### Crystals of the WC type that contain nitrogen, calculated density, volume per atom and lattice parameter c

SIESTA 5.4.2 calculations with WC give the density, volume per atom and lattice parameter c listed here for 7 crystals of the WC type that contain nitrogen. Mean atomic mass is fixed by the formula, so it is not a result of these calculations.

\begin{tabular}{lrrrr}
\hline
crystal & density (g/cm³) & volume per atom (Å³) & mean atomic mass (u) & c (Å) \\
\hline
AlN & 3.785 & 9.0 & 20 & 2.5849 \\
VN & 6.369 & 8.5 & 32 & 2.6353 \\
YN & 5.898 & 14.5 & 51 & 3.0262 \\
ZrN & 7.166 & 12.2 & 53 & 2.9028 \\
NbN & 8.239 & 10.8 & 53 & 2.8682 \\
HfN & 13.574 & 11.8 & 96 & 2.8821 \\
WN & 16.106 & 10.2 & 99 & 2.8887 \\
\hline
\end{tabular}

The volume per atom and the lattice parameter c tend to rise together: a larger volume per atom mostly comes with a larger lattice parameter c. Compare AlN and VN: the volume per atom is larger for AlN (9.0 Å³, against 8.5 Å³), but the lattice parameter c is smaller (2.5849 Å, against 2.6353 Å). Volume per atom ranges from 8.5 Å³ for VN to 14.5 Å³ for YN.